Using VASP with PBE, we computed the band gap, formation energy and maximum zone-centre phonon frequency without LO shift of 7 crystals of space group P6_3mc that contain sulfur, and the table reports the results. The column for the mean atomic mass is derived from the formula rather than from the calculations.

```
crystal	mean atomic mass (u)	band gap (eV)	formation energy (eV/atom)	max. phonon at Γ, no LO shift (cm⁻¹)
Hg2SeS	128.05	0.0	-0.154	237.8
HgS	116.33	0.0	-0.123	265.0
Cd2SeS	83.96	0.7	-0.619	274.3
CdS	72.23	1.1	-0.634	281.4
SrSnS3	60.50	0.2	-0.895	341.1
Zn2SeS	60.45	1.4	-0.741	317.6
ZnS	48.72	2.0	-0.803	324.8
```

Of all entries, SrSnS3 shows the highest maximum zone-centre phonon frequency without LO shift and Hg2SeS the lowest, at 341.1 cm⁻¹ and 237.8 cm⁻¹ respectively. A higher maximum zone-centre phonon frequency without LO shift is mostly accompanied by a lower formation energy in this set, though not in every case. An example that departs from the trend is HgS. Its maximum zone-centre phonon frequency without LO shift of 265.0 cm⁻¹ lies above the 237.8 cm⁻¹ of Hg2SeS, yet its formation energy is higher: -0.123 eV/atom against -0.154 eV/atom. In the series Zn2SeS 317.6 cm⁻¹, Cd2SeS 274.3 cm⁻¹, Hg2SeS 237.8 cm⁻¹, only one element changes, moving down a group of the periodic table, and the maximum zone-centre phonon frequency without LO shift falls at each step.